Here I collect 10 single layers together with their effective electron mass and band gap. All values come from my own PBEsol calculations in SIESTA 5.4.2.

```
crystal	electron mass (mₑ)	band gap (eV)
B2SeC	0.435	0.63
Bi4Sb2S9	0.147	0.66
Bi4Sb2Te7S2	0.112	0.72
Pt2Te2SeS	1.364	0.81
Pt4Te4Se3S	1.942	0.86
Al2GaIn3O6	1.442	0.92
B6Se2C3S	0.473	0.98
Bi4TeS5	0.140	0.99
Al2TeSe	0.450	1.59
ZrMo2O8	0.627	3.08
```

At one end of the range in band gap stands ZrMo2O8 with 3.08 eV, at the other B2SeC with 0.63 eV. If there is a connection between band gap and effective electron mass in these crystals, the table does not show it clearly. Of the crystals in the table, 6 contain sulfur. Their mean band gap is 0.84 eV, against 1.56 eV for the remaining ones.